### Point defects in crystals that contain germanium: substitution energy, maximum gap near the Fermi level, change in volume per atom and distance to the site's neighbours

We calculated the substitution energy, maximum gap near the Fermi level, change in volume per atom and distance to the site's neighbours of 15 point defects in crystals that contain germanium with PBEsol, using the unnamed code. The results are collected in the table.

| crystal | crystal structure | defect | substitution energy (eV) | max. gap near the Fermi level (eV) | change in volume (%) | mean distance to neighbours (Å) |
|---|---|---|---|---|---|---|
| SiGeN2O | P2_1 | Ga-doped, cell of 30 atoms | 4.273 | 3.468 | 2.475 | 1.8732 |
| Si2GeO6 | C2 | Bi-doped, cell of 36 atoms | 3.701 | 3.139 | 3.493 | 2.0882 |
| GeO2 | P4_12_12 | Sn-doped, cell of 24 atoms | 0.962 | 3.052 | 3.423 | 1.9474 |
| Zr3GeO8 | I-42m | Nb-doped, cell of 24 atoms | 3.363 | 2.979 | −1.016 | 2.1715 |
| Ge3N4 | P31c | Si-doped, cell of 28 atoms | −2.367 | 2.333 | −1.356 | 1.7546 |
| MgGa2GeN4 | I-4 | Sc-doped, cell of 40 atoms | −1.746 | 2.012 | 1.242 | 2.0465 |
| ZnGeN2 | Pna2_1 | B-doped, cell of 32 atoms | 0.882 | 1.989 | −3.684 | 1.6171 |
| MgGeN2 | R-3m | C-doped, cell of 28 atoms | 3.831 | 1.795 | 1.271 | 2.1463 |
| Ge2SnO6 | C2/c | Sb-doped, cell of 36 atoms | 1.743 | 1.658 | 0.833 | 2.1098 |
| SiGeO4 | P2_1 | P-doped, cell of 24 atoms | 5.246 | 1.495 | 6.367 | 2.2457 |
| ZnGeP2 | I-42d | Cu-doped, cell of 40 atoms | 0.741 | 0.933 | −0.769 | 2.2465 |
| HfGe2N4 | Cc | O-doped, cell of 28 atoms | −1.104 | 0.851 | 2.242 | 2.0654 |
| BeCdGe2P4 | I-4 | Cu-doped, cell of 40 atoms | 0.207 | 0.818 | −1.917 | 2.2443 |
| CuIrGeS4 | Imma | Si-doped, cell of 28 atoms | −0.883 | 0.660 | −1.149 | 2.3296 |
| BeCdGe2As4 | I-4 | In-doped, cell of 40 atoms | 0.220 | 0.281 | 0.942 | 2.6054 |

The maximum gap near the Fermi level ranged from 0.281 eV for In-doped BeCdGe2As4 to 3.468 eV for Ga-doped SiGeN2O. As a tendency, a larger distance to the site's neighbours went with a smaller maximum gap near the Fermi level in this table. An exception to this was found in Bi-doped Si2GeO6 compared with B-doped ZnGeN2: 2.0882 Å against 1.6171 Å for the distance to the site's neighbours, which is larger for Bi-doped Si2GeO6, but 3.139 eV against 1.989 eV for the maximum gap near the Fermi level, which is larger for Bi-doped Si2GeO6. Averaged over the 6 crystals that contain oxygen, the maximum gap near the Fermi level was 2.632 eV. For the remaining crystals the mean was 1.297 eV. With almost equal distances to the site's neighbours (2.0882 Å and 2.0654 Å), Bi-doped Si2GeO6 and O-doped HfGe2N4 still came out with clearly different maximum gaps near the Fermi level, 3.139 eV and 0.851 eV.

The defects were neutral, and their energies are for atoms exchanged with the pure elements.